**Calculated formation energy and lattice parameter a of crystals of space group R-3c**

Calculations with SIESTA 5.4.2 at the WC level have now been completed for 6 crystals of space group R-3c, and the table gives their formation energy and lattice parameter a.

```
crystal   formation energy (eV/atom)   a (Å)
Al2O3                          -3.12  4.7936
Ga2O3                          -1.94  5.0432
Cu2F3                          -1.32  5.3185
In2O3                          -1.61  5.5679
Al2S3                          -1.19  6.0637
CuAg2Sn3                        0.06  7.4460
```

At 7.4460 Å, the lattice parameter a of CuAg2Sn3 is the largest in the set, while Al2O3 comes lowest with 4.7936 Å. With some exceptions, the crystals whose formation energy is higher also show a larger lattice parameter a. Against this trend, Cu2F3 has a higher formation energy than In2O3 (-1.32 eV/atom and -1.61 eV/atom), but its lattice parameter a of 5.3185 Å is smaller than the 5.5679 Å of In2O3. In the series Al2O3 4.7936 Å, Ga2O3 5.0432 Å, In2O3 5.5679 Å, where one element moves down its group, the lattice parameter a rises at each step.